Crystals of two elements: calculated elastic constant C33, shear modulus and density of states near the Fermi level

Below are the calculated elastic constant C33, shear modulus and density of states near the Fermi level of 12 crystals of two elements. All values come from PBEsol calculations in GPAW 26.7.0.

| crystal | C33 (GPa) | shear modulus (GPa) | DOS within 0.2 eV of the Fermi level (states/eV per atom) |
|---|---|---|---|
| Li5Zr2 (R-3m) | 52 | 13 | 0.7 |
| GeSn (wurtzite) | 118 | 32 | 0.0 |
| SiGe (I-4m2) | 136 | 55 | 0.4 |
| CdPd (P4/mmm) | 160 | 44 | 0.2 |
| Al6Ru (R-3) | 201 | 69 | 0.3 |
| V2In (I4/mmm) | 217 | 90 | 0.7 |
| Ag3Pd (P-6m2) | 223 | 44 | 0.4 |
| Au3Pd (P-6m2) | 246 | 37 | 0.4 |
| MnSi2 (P4/mmm) | 380 | 102 | 0.6 |
| MoB2 (P6/mmm) | 414 | 171 | 0.5 |
| TaMo2 (I4/mmm) | 432 | 117 | 0.4 |
| RuW (WC type) | 620 | 133 | 0.8 |

Of the crystals listed, MoB2 has the highest shear modulus (171 GPa) and Li5Zr2 the lowest (13 GPa). In general, the elastic constant C33 is higher where the shear modulus is higher. SiGe and Au3Pd run against this tendency. The shear modulus is 55 GPa for SiGe and 37 GPa for Au3Pd, but the elastic constant C33 of SiGe, 136 GPa, is lower than that of Au3Pd, 246 GPa. Of the crystals in the table, 3 contain palladium. Their mean shear modulus is 42 GPa, while the others average 87 GPa.